## Computed heat capacity at 300 K, Debye temperature and elastic constant C44 for a set of crystals that contain copper

For 8 crystals that contain copper, the heat capacity at 300 K, Debye temperature and elastic constant C44 were calculated with PET-OMAD-S, using UPET 0.3.1. The results are gathered in the table below. The mean atomic mass in the table is not a result of the calculations. It follows directly from the formula.

| crystal | structure | isobaric heat capacity at 300 K (J/(K·mol of atoms)) | elastic Debye temperature (K) | mean atomic mass (u) | C44 (GPa) |
|---|---|---|---|---|---|
| CuW | P4/nmm | 24.1 | 308.2 | 123.69 | 70.8 |
| SrCu2Se2 | I4/mmm | 25.9 | 242.0 | 74.53 | 16.4 |
| GaCuSe2 | I-42d | 23.8 | 264.9 | 72.80 | 38.4 |
| Cu2ZnSnS4 | I-42m | 22.9 | 302.4 | 54.93 | 40.1 |
| Al2NiCu | Heusler | 23.5 | 404.4 | 44.05 | 98.5 |
| Al2NiCu | R3m | 23.5 | 370.5 | 44.05 | 30.2 |
| Al2Cu | antifluorite | 22.9 | 475.6 | 39.17 | 60.1 |
| AlCuS2 | I-42d | 21.8 | 387.4 | 38.66 | 46.3 |

Among the crystals in the table, Al2NiCu (Heusler) has the highest elastic constant C44 (98.5 GPa), and SrCu2Se2 has the lowest elastic constant C44 (16.4 GPa). If we compare the Debye temperature with the elastic constant C44, we see a general tendency for a higher Debye temperature to come with a higher elastic constant C44. Al2NiCu (R3m) and Cu2ZnSnS4 are one example that goes against this tendency. Al2NiCu (R3m) has the higher Debye temperature (370.5 K against 302.4 K), but its elastic constant C44 is lower: 30.2 GPa against 40.1 GPa. Likewise, AlCuS2 has a higher Debye temperature than CuW (387.4 K and 308.2 K), and still its elastic constant C44 is lower, at 46.3 GPa for AlCuS2 and 70.8 GPa for CuW.